Computed values of formation energies: crystals of space group Pnma

The table lists formation energies for 10 crystals of space group Pnma, calculated with SevenNet-0 in SevenNet. The mean atomic mass is not a calculated result. It follows from the chemical formula.

| crystal | mean atomic mass (u) | formation energy (eV/atom) |
|---|---|---|
| ZrO2 | 41.07 | −3.266 |
| GaHO2 | 25.68 | −1.598 |
| NaSbO3 | 38.55 | −1.588 |
| In2O3 | 55.53 | −1.417 |
| RhSi | 65.50 | −0.845 |
| TiSi | 37.98 | −0.810 |
| CoSi | 43.51 | −0.573 |
| WP | 107.41 | −0.478 |
| TlAgTe | 146.62 | −0.248 |
| CuAsS | 56.84 | −0.179 |

ZrO2 has the lowest formation energy in the table, at −3.266 eV/atom. The highest formation energy, −0.179 eV/atom, is found for CuAsS. Crystals with a higher mean atomic mass tend to have a higher formation energy. Against the trend, ZrO2, although its mean atomic mass (41.07 u) is higher than that of TiSi (37.98 u), has a formation energy of −3.266 eV/atom, which is lower than the −0.810 eV/atom of TiSi. Splitting the table into the 4 crystals that contain oxygen and the rest gives a mean formation energy of −1.967 eV/atom for the first group and −0.522 eV/atom for the second.